Point defects in crystals that contain palladium: maximum atomic spin moment, maximum shift of a host atom, defect formation energy and outward shift of the neighbours

The following table gives calculated values for the maximum atomic spin moment, maximum shift of a host atom, defect formation energy and outward shift of the neighbours of 8 point defects in crystals that contain palladium. All values come from PBEsol calculations performed in VASP.

```
crystal   crystal structure                                                             defect  max. spin moment of an atom (μB)  max. shift of a host atom (Å)  defect formation energy (eV)  mean outward shift of neighbours (Å)
FePd              NiAs type                                Pd-on-Fe antisite, cell of 36 atoms                               2.9                            0.1                        −0.518                                  0.05
FeCoPd                 Imm2                                Pd-on-Co antisite, cell of 27 atoms                               2.8                            0.1                        −0.214                                  0.03
FeNiPd2                P2/m  Ni-on-Pd antisite (next to 4 Fe, 2 Ni and 6 Pd), cell of 32 atoms                               3.0                            0.1                         0.065                                 −0.04
Co2Pd                  Immm                                Co-on-Pd antisite, cell of 27 atoms                               1.8                            0.1                         0.210                                 −0.06
NiPd                WC type                                       Ni vacancy, cell of 35 atoms                               0.8                            0.1                         1.095                                 −0.01
NiPdGe               P4/nmm                                Ni-on-Ge antisite, cell of 24 atoms                               0.8                            0.1                         2.303                                  0.01
K2PdCl4              P4/mmm                                        K vacancy, cell of 27 atoms                               0.1                            0.2                         4.489                                  0.07
Cs2PdCl4             P4/mmm                                       Cs vacancy, cell of 27 atoms                               0.1                            0.2                         4.681                                  0.08
```

For the 3 crystals that contain iron, the maximum atomic spin moment averages 2.9 μB. The other crystals have a mean value of 0.7 μB. A higher defect formation energy is usually accompanied by a smaller maximum atomic spin moment in this table. Not every pair follows the trend. The Ni-on-Pd antisite in FeNiPd2, whose defect formation energy is higher than that of the Pd-on-Fe antisite in FePd (0.065 eV versus −0.518 eV), has a maximum atomic spin moment of 3.0 μB, which is larger than the 2.9 μB found for the Pd-on-Fe antisite in FePd.